## Table of band gap, ionisation energy and electron affinity for films with (10-10) faces

Calculations with AM05, performed in SIESTA 5.4.2, yield the band gap, ionisation energy and electron affinity of the 6 films with (10-10) faces listed below. All calculations use structures relaxed beforehand with PBEsol.

| crystal | crystal structure | film | band gap (eV) | ionisation energy (eV) | electron affinity (eV) |
|---|---|---|---|---|---|
| CrF3(10-10) | R-3c | 7.1 Å | 0.28 | 6.14 | 5.859 |
| BP(10-10) | wurtzite | 11.0 Å | 0.49 | 4.82 | 4.329 |
| In6SbAs3P2(10-10) | P31m | 19.3 Å | 0.68 | 4.72 | 4.036 |
| AlP(10-10) | wurtzite | 16.7 Å | 1.74 | 5.45 | 3.707 |
| AlSb(10-10) | wurtzite | 15.0 Å | 1.02 | 4.63 | 3.609 |
| SiGe(10-10) | wurtzite | 16.9 Å, H-capped | 0.70 | 4.15 | 3.444 |

Crystals with a higher ionisation energy tend to have a larger electron affinity as well. A counterexample is provided by AlP(10-10) and BP(10-10). The ionisation energy is 5.45 eV for AlP(10-10) and 4.82 eV for BP(10-10), so that of AlP(10-10) is higher. The electron affinity is 3.707 eV for AlP(10-10) and 4.329 eV for BP(10-10), so that of AlP(10-10) is smaller. Of all crystals listed, CrF3(10-10) has the highest ionisation energy (6.14 eV) and SiGe(10-10) the lowest (4.15 eV).